The table below holds the density and volume per atom of 8 crystals that contain selenium, obtained from bond-order calculations performed in LAMMPS 22 Jul 2025.

| crystal | structure | density (g/cm³) | volume per atom (Å³) |
|---|---|---|---|
| Cd3Te2Se | Imm2 | 5.859 | 31.7 |
| Cd5Te3Se2 | I-4m2 | 5.855 | 31.3 |
| Cd8Te5Se3 | Pm | 5.851 | 31.5 |
| Cd2TeSe | C222 | 5.850 | 30.6 |
| Cd2TeSe | Ima2 | 5.848 | 30.6 |
| Cd2TeSe | Pmc2_1 | 5.844 | 30.6 |
| Cd4TeSe3 | Cm | 5.819 | 29.0 |
| CdSe | zinc blende | 5.758 | 27.6 |

The density spans from 5.758 g/cm³ for CdSe to 5.859 g/cm³ for Cd3Te2Se. A higher density mostly goes with a larger volume per atom. Cd5Te3Se2 departs from this trend: its density of 5.855 g/cm³ exceeds the 5.851 g/cm³ of Cd8Te5Se3, yet its volume per atom of 31.3 Å³ is smaller than the 31.5 Å³ of Cd8Te5Se3. Dividing the mean atomic mass (in u) by the volume per atom (in Å³) and multiplying by 1.6605 yields the density in g/cm³.